This table brings together 15 crystals of three elements and their band gaps. The numbers come from HSE06 calculations run in the unnamed plane-wave code. Before these calculations, all structures were relaxed with r2SCAN+rVV10. Keep in mind that the mean atomic mass column is taken from the formula, not from the calculations.

```
crystal,structure,mean atomic mass (u),band gap (eV)
CdSnTe2,P-6m2,122,0.00
PtMoTe4,P-6m2,134,0.00
CdSnS2,P-6m2,74,0.00
HfPdTe4,P2/m,133,0.00
In2Ge2Te5,P-3m1,113,0.00
CdSnO2,P-6m2,66,0.00
Ge2As2Te5,P-3m1,104,0.52
GeSn3O4,I4mm,62,0.61
GePb3Se4,Pm,126,0.62
GeSnO2,P4mm,56,1.04
TiPtS4,C2/m,62,1.12
NiPtO4,P-3m1,53,1.28
SnPS3,Pc,49,2.61
Sr3PbO4,Amm2,67,2.67
ZnMoO4,C2/c,38,4.08
```

GeSn3O4 and GePb3Se4 have nearly the same band gap (0.61 eV and 0.62 eV), but their mean atomic mass differs clearly (62 u against 126 u). On the whole, crystals with a larger band gap have a lower mean atomic mass, though not every pair follows this. Not all crystals follow this pattern. The band gap is larger for GePb3Se4 (0.62 eV) than for CdSnO2 (0.00 eV), whereas the mean atomic mass of GePb3Se4 (126 u) is higher than that of CdSnO2 (66 u). On average, the band gap is 0.10 eV for the 5 crystals that contain tellurium and 1.40 eV for the rest.